# Table of density, formation energy and elastic constant C13, crystals of space group P-3m1

For 13 crystals of space group P-3m1, the density, formation energy and elastic constant C13 were calculated with MACE-MPA-0 in MACE. The values are given below.

| crystal | density (g/cm³) | formation energy (eV/atom) | C13 (GPa) |
|---|---|---|---|
| NaAu3O2 | 7.936 | -0.31 | 5.02 |
| KAg3O2 | 4.650 | -0.44 | 10.01 |
| MgZn2Se3 | 5.486 | -0.69 | 41.41 |
| CdPb2S3 | 6.954 | -0.52 | 44.49 |
| Hg2PbS3 | 8.381 | -0.14 | 50.24 |
| Ca2ZnO3 | 4.223 | -2.51 | 71.06 |
| Mn3Ga2Co6Ge | 8.555 | -0.26 | 79.60 |
| TiTaC | 9.929 | -0.64 | 97.26 |
| LuScIn2O6 | 6.627 | -2.65 | 101.69 |
| Ti2CN4 | 3.635 | -0.88 | 136.38 |
| Pt2Ru3 | 13.772 | 0.65 | 139.44 |
| Co2IrSi6 | 6.378 | -0.48 | 141.37 |
| Ir2RuSi6 | 7.749 | -0.44 | 156.26 |

The highest elastic constant C13 in the table is found for Ir2RuSi6 (156.26 GPa), the lowest for NaAu3O2 (5.02 GPa). Sorting by the density gives no clear ordering of the elastic constant C13.